For this exercise, 7 crystals of space group P6_3/mmc were calculated with PBE in CP2K, and the table gives their density, mean nearest-neighbour distance and longitudinal speed of sound. The mean atomic mass is not a result of the calculations. It follows directly from the chemical formula.

```
crystal  mean atomic mass (u)  density (g/cm³)  mean nearest-neighbour distance (Å)  longitudinal speed of sound (km/s)
LaMoGe3                 90.55            7.359                                 2.73                                 5.1
Sn                     118.71            5.306                                 2.89                                 3.4
LaLuO3                  72.38            7.286                                 2.24                                 5.4
Ge                      72.63            5.017                                 2.50                                 4.8
Hf2SN2                  83.41            9.767                                 2.25                                 5.3
AlN                     20.49            3.431                                 1.91                                10.3
C                       12.01            3.477                                 1.54                                18.0
```

In this set, no crystal has a longitudinal speed of sound above that of C (18.0 km/s), and none has one below that of Sn (3.4 km/s). If we order the crystals by longitudinal speed of sound, the mean nearest-neighbour distance mostly falls along the list. Check LaMoGe3 and Ge for yourself. LaMoGe3 has the higher longitudinal speed of sound (5.1 km/s, against 4.8 km/s for Ge), yet its mean nearest-neighbour distance (2.73 Å) is larger than that of Ge (2.50 Å).